## Defect formation energy, outward shift of the neighbours and maximum gap near the Fermi level for a set of point defects in crystals that contain magnesium

Each row is one of 11 point defects in crystals that contain magnesium. The columns give the defect formation energy, outward shift of the neighbours and maximum gap near the Fermi level. These are calculated values, obtained with PBE in VASP.

| crystal | crystal structure | defect | defect formation energy (eV) | mean outward shift of neighbours (Å) | max. gap near the Fermi level (eV) |
|---|---|---|---|---|---|
| Mg2ZnO3 | P-3m1 | Mg-on-Zn antisite, +1.2% biaxial strain in the (0001) plane, cell of 24 atoms | -2.93 | -0.028 | 3.2 |
| MgZnO2 | R-3m | Mg-on-Zn antisite, cell of 32 atoms | -2.91 | -0.027 | 2.2 |
| MgF2 | P4_2/mnm | Mg vacancy, cell of 23 atoms | 1.99 | 0.167 | 7.1 |
| MgZnTeSe | P3m1 | Te vacancy, cell of 35 atoms | 2.48 | -0.253 | 0.5 |
| MgSiP2 | I-42d | P vacancy, cell of 31 atoms | 2.96 | -0.163 | 0.4 |
| MgZn3Cd2O6 | P3m1 | O vacancy (site 2 of 6), cell of 35 atoms | 3.25 | -0.149 | 0.7 |
| MgZn5O6 | R3 | O vacancy (site 3 of 4), cell of 23 atoms | 3.76 | -0.192 | 1.4 |
| Mg2SeS | F-43m | S vacancy, cell of 31 atoms | 4.30 | -0.130 | 1.5 |
| MgZnCdO3 | Cm | Cd vacancy (site 1 of 2), cell of 35 atoms | 4.33 | 0.089 | 1.0 |
| Mg2TiSiO6 | R3 | Mg-on-Ti antisite, cell of 40 atoms | 6.21 | 0.083 | 3.2 |
| Mg5ZnO6 | C2/m | Mg vacancy (site 2 of 3), cell of 35 atoms | 7.49 | 0.141 | 3.5 |

The outward shift of the neighbours is largest for the Mg vacancy in MgF2 and smallest for the Te vacancy in MgZnTeSe. The values are 0.167 Å and -0.253 Å. Crystals with a larger outward shift of the neighbours mostly have a larger maximum gap near the Fermi level as well. There are exceptions. The trend does not hold for the Cd vacancy in MgZnCdO3 and the Mg-on-Zn antisite in Mg2ZnO3. Outward shift of the neighbours: 0.089 Å for the Cd vacancy in MgZnCdO3, -0.028 Å for the Mg-on-Zn antisite in Mg2ZnO3. Maximum gap near the Fermi level: 1.0 eV for the Cd vacancy in MgZnCdO3, 3.2 eV for the Mg-on-Zn antisite in Mg2ZnO3. So the Cd vacancy in MgZnCdO3 has the larger outward shift of the neighbours, but its maximum gap near the Fermi level is smaller. The O vacancy in MgZn3Cd2O6 and the O vacancy in MgZn5O6 also break the trend. Outward shift of the neighbours: -0.149 Å for the O vacancy in MgZn3Cd2O6, -0.192 Å for the O vacancy in MgZn5O6. Maximum gap near the Fermi level: 0.7 eV for the O vacancy in MgZn3Cd2O6, 1.4 eV for the O vacancy in MgZn5O6. So the O vacancy in MgZn3Cd2O6 has the larger outward shift of the neighbours but the smaller maximum gap near the Fermi level. Each defect is neutral. The reference for added or removed atoms is the pure element.